For 9 crystals of space group I-4m2, the effective electron mass, effective hole mass and minimum direct gap given below were computed with SIESTA at the PBEsol level. The geometries used here were obtained from an earlier relaxation with PBE. The mean atomic mass is fixed by the chemical formula and therefore does not depend on the calculations.

| crystal | electron mass (mₑ) | hole mass (mₑ) | mean atomic mass (u) | minimum direct gap (eV) |
|---|---|---|---|---|
| ScTaSi2O8 | 1.701 | 2.40 | 34.2 | 3.7 |
| TaInSi2O8 | 1.380 | 2.37 | 40.0 | 3.7 |
| TaAlSi2O8 | 1.221 | 1.92 | 32.7 | 4.0 |
| Zr2SiSnO8 | 0.727 | 2.92 | 38.1 | 3.3 |
| Al2Ga3P5 | 0.314 | 0.25 | 41.8 | 1.4 |
| YScAl2Ga4N8 | 0.229 | 1.48 | 36.2 | 2.2 |
| Zn4CdSe5 | 0.080 | 0.20 | 76.9 | 1.0 |
| Ga3In2P5 | 0.073 | 0.16 | 59.4 | 1.0 |
| Ga5As4P | 0.025 | 0.07 | 67.9 | 0.4 |

Among the crystals considered, TaAlSi2O8 has the largest minimum direct gap (4.0 eV), while Ga5As4P has the smallest (0.4 eV). In general, the minimum direct gap is larger where the effective electron mass is larger, although the relation is not strict. A counterexample is given by ScTaSi2O8 and TaAlSi2O8. With an effective electron mass of 1.701 mₑ, ScTaSi2O8 exceeds TaAlSi2O8 (1.221 mₑ) in this respect, but its minimum direct gap, 3.7 eV, is smaller than the 4.0 eV found for TaAlSi2O8. Whether all of these crystals can actually be made is not determined by calculations of this type, and some exist only in theory.